## Transverse speed of sound, elastic constant C11, Young's modulus and mean nearest-neighbour distance of crystals that contain iridium

The table lists the transverse speed of sound, elastic constant C11, Young's modulus and mean nearest-neighbour distance of 13 crystals that contain iridium. All values were calculated with PET-OMat-S in UPET.

```
crystal,transverse speed of sound (km/s),C11 (GPa),Young's modulus (GPa),mean nearest-neighbour distance (Å)
LaCdIr (P-62m),1.665,116.3,78.7,2.938
Al4Ir2Ru2Mo (P3m1),1.816,200.3,79.6,2.509
Ni2Ir3Si10 (I4/mmm),2.271,219.0,105.6,2.403
CoIrRuSi6 (P3m1),2.515,212.6,114.2,2.377
CoNiIrSi6 (I4mm),2.690,218.3,125.7,2.350
Ni3Ag4Ir (R3m),2.087,245.2,132.6,2.642
Mn2PdIr (P4/mmm),2.315,181.0,161.7,2.662
NiIrRuGe (P4mm),2.186,273.3,172.6,2.582
Ni2Cu2Ir (I4/mmm),2.412,293.3,187.0,2.506
Ta2Ir (I4/mcm),2.012,329.9,191.8,2.697
Ir2P (antifluorite),2.223,552.4,213.7,2.421
NiAgIr2 (P4/mmm),2.237,323.7,213.9,2.692
Al4NiIrRu2 (R-3m),3.619,352.7,289.8,2.543
```

In most pairs of crystals, the one with the higher Young's modulus also had the higher elastic constant C11. Not every pair followed it. Mn2PdIr had a higher Young's modulus than Ni2Ir3Si10 (161.7 GPa against 105.6 GPa), but an elastic constant C11 of 181.0 GPa, which was lower than the 219.0 GPa of Ni2Ir3Si10. At the two ends of the range of Young's modulus stood Al4NiIrRu2 with 289.8 GPa and LaCdIr with 78.7 GPa.